The following table holds maximum atomic spin moment and distance to the site's neighbours of 9 manganese-doped crystals that contain oxygen, as computed with r2SCAN in the unnamed code.

```
crystal    crystal structure                      defect  max. spin moment of an atom (μB)  mean distance to neighbours (Å)
LaTiO3                  Pnma  Mn-doped, cell of 40 atoms                             4.216                           2.1240
V2O3                    R-3c  Mn-doped, cell of 40 atoms                             4.040                           2.1085
MgZn3O4                   Cm  Mn-doped, cell of 48 atoms                             3.973                           2.0389
Ti2O               CdI2 type  Mn-doped, cell of 27 atoms                             3.722                           2.3241
VCrO3                    R3c  Mn-doped, cell of 40 atoms                             3.697                           2.0769
Ba2LaRuO6                P-1  Mn-doped, cell of 40 atoms                             2.698                           1.9374
RuO2                P4_2/mnm  Mn-doped, cell of 24 atoms                             2.680                           1.9168
ThTi2O6                 C2/c  Mn-doped, cell of 36 atoms                             2.470                           1.8989
PbTiO3                  P4mm  Mn-doped, cell of 40 atoms                             2.457                           1.8826
```

Among these crystals, Mn-doped Ti2O shows the largest distance to the site's neighbours (2.3241 Å), while Mn-doped PbTiO3 shows the smallest (1.8826 Å). The table shows the distance to the site's neighbours mostly following the maximum atomic spin moment: larger maximum atomic spin moment, larger distance to the site's neighbours. Mn-doped V2O3 and Mn-doped Ti2O do not fit the tendency. With the larger maximum atomic spin moment (4.040 μB against 3.722 μB), Mn-doped V2O3 still has the smaller distance to the site's neighbours (2.1085 Å against 2.3241 Å).